# Computed band gap, mean nearest-neighbour distance and density for crystals that contain caesium

Calculations with PBEsol, carried out in Quantum ESPRESSO, provide the band gap, mean nearest-neighbour distance and density of the 12 crystals that contain caesium listed in the table below. The mean atomic mass listed in the table is not a result of the calculations but follows directly from the chemical formula.

<table>
<tr><th>crystal</th><th>structure</th><th>mean atomic mass (u)</th><th>band gap (eV)</th><th>mean nearest-neighbour distance (Å)</th><th>density (g/cm³)</th></tr>
<tr><td>Cs4MnAs2Cl12</td><td>R-3m</td><td>61</td><td>1.70</td><td>2.65</td><td>3.556</td></tr>
<tr><td>CsNaI2</td><td>P4/mmm</td><td>102</td><td>3.00</td><td>3.60</td><td>3.623</td></tr>
<tr><td>Cs3TeH</td><td>Pm-3m</td><td>105</td><td>2.16</td><td>3.13</td><td>4.550</td></tr>
<tr><td>CsLiF2</td><td>P4/mmm</td><td>44</td><td>3.85</td><td>2.72</td><td>3.554</td></tr>
<tr><td>CsSb2</td><td>cubic Laves</td><td>125</td><td>0.00</td><td>3.47</td><td>6.237</td></tr>
<tr><td>CsGeI3</td><td>R3m</td><td>117</td><td>0.70</td><td>3.04</td><td>4.705</td></tr>
<tr><td>CsPbBr3</td><td>I4/mcm</td><td>116</td><td>1.65</td><td>3.11</td><td>4.913</td></tr>
<tr><td>CsCuSe2</td><td>Cmcm</td><td>89</td><td>0.79</td><td>2.63</td><td>3.892</td></tr>
<tr><td>CsRb3H4</td><td>Pm-3m</td><td>49</td><td>2.25</td><td>3.01</td><td>2.982</td></tr>
<tr><td>CsRbPb2Br6</td><td>Pmn2_1</td><td>111</td><td>2.72</td><td>3.07</td><td>5.190</td></tr>
<tr><td>CsZnH3</td><td>cubic perovskite</td><td>40</td><td>0.00</td><td>2.18</td><td>5.132</td></tr>
<tr><td>CsBi2</td><td>cubic Laves</td><td>184</td><td>0.00</td><td>3.60</td><td>8.178</td></tr>
</table>

CsGeI3 and CsRb3H4 have nearly the same mean nearest-neighbour distance (3.04 Å and 3.01 Å), yet their mean atomic mass differs clearly (117 u against 49 u). A tendency can be observed for the mean atomic mass to be higher in crystals whose mean nearest-neighbour distance is larger, though not without exceptions. CsNaI2 departs from this tendency: its mean nearest-neighbour distance is larger than that of CsGeI3 (3.60 Å against 3.04 Å), yet its mean atomic mass is lower (102 u against 117 u). The same irregularity appears for CsLiF2 relative to CsCuSe2. Here CsLiF2 has the larger mean nearest-neighbour distance of the two, with 2.72 Å against 2.63 Å, and yet its mean atomic mass is lower, amounting to 44 u as against 89 u for CsCuSe2. It is generally the case that PBEsol yields band gaps smaller than those obtained by measurement.